Listed below are 12 films that contain oxygen together with their electron affinity, surface energy, ionisation energy and band gap. Each value comes from a calculation with PBEsol in VASP.

```
crystal         crystal structure    film  electron affinity (eV)  surface energy (J/m²)  ionisation energy (eV)  band gap (eV)
NaNO2(010)                   Imm2  13.5 Å                   4.363                  0.347                    6.26           1.89
BiPO4(001)                   Cmcm  10.8 Å                   3.421                  0.377                    7.29           3.87
CaMoO4(101)                I4_1/a   9.5 Å                   2.510                  0.594                    6.18           3.67
Li2O(111)            antifluorite  15.9 Å                   0.910                  0.598                    3.95           3.04
TiO2(110)                    Pbcn   3.5 Å                   4.497                  0.715                    7.68           3.18
TaNbO5(100)                Pmn2_1   9.6 Å                   4.093                  0.795                    6.20           2.11
Sc2SeSO(11-20)             P6_3mc   5.3 Å                   3.598                  0.896                    5.11           1.51
ZrTiO4(001)                I4_1/a   7.8 Å                   4.356                  1.044                    7.43           3.07
Y2O3(001)                 P-42_1c  11.7 Å                   1.648                  1.321                    4.07           2.42
SiO2(100)                  rutile  10.5 Å                   3.952                  1.332                    8.62           4.67
LaTaN2O(110)                 Fmmm   8.4 Å                   3.632                  1.342                    4.72           1.09
Al2O3(0001)                P3_121  11.0 Å                   3.511                  1.498                    7.03           3.51
```

In most cases, a larger electron affinity goes together with a higher ionisation energy. Compare NaNO2(010) and SiO2(100): the electron affinity is larger for NaNO2(010) (4.363 eV as opposed to 3.952 eV), yet the ionisation energy of NaNO2(010) is lower, at 6.26 eV against 8.62 eV.

Another exception is TaNbO5(100) compared with BiPO4(001). The electron affinity of TaNbO5(100) is larger, at 4.093 eV versus 3.421 eV, but its ionisation energy (6.20 eV) is lower than that of BiPO4(001) (7.29 eV). The largest electron affinity in the table belongs to TiO2(110) (4.497 eV), and the smallest belongs to Li2O(111) (0.910 eV).